Listed below are the lattice parameter a, density and density of states near the Fermi level of 9 crystals of space group Pmm2 that contain nitrogen, as calculated with PBE in CP2K.

| crystal | a (Å) | density (g/cm³) | DOS within 0.2 eV of the Fermi level (states/eV per atom) |
|---|---|---|---|
| Ta3NbN4 | 2.95 | 13.248 | 0.04 |
| TaNbWMoN4 | 2.88 | 11.941 | 0.41 |
| ZrHfNb2N4 | 3.06 | 9.444 | 0.37 |
| TaNb3CN3 | 2.87 | 9.655 | 0.38 |
| NbMoCN | 2.96 | 8.246 | 0.15 |
| AlBSbN | 2.78 | 4.806 | 0.29 |
| AlBPN | 2.80 | 3.039 | 0.16 |
| AlBAsN | 2.74 | 4.225 | 0.21 |
| TaVN2 | 2.79 | 10.985 | 0.09 |

Knowing the density of a crystal here does not tell you much about its density of states near the Fermi level. Looking at the density of states near the Fermi level column, the values range from 0.04 states/eV per atom for Ta3NbN4 up to 0.41 states/eV per atom for TaNbWMoN4. Going down the group in the series AlBPN 0.16 states/eV per atom, AlBAsN 0.21 states/eV per atom, AlBSbN 0.29 states/eV per atom, the density of states near the Fermi level rises at every step.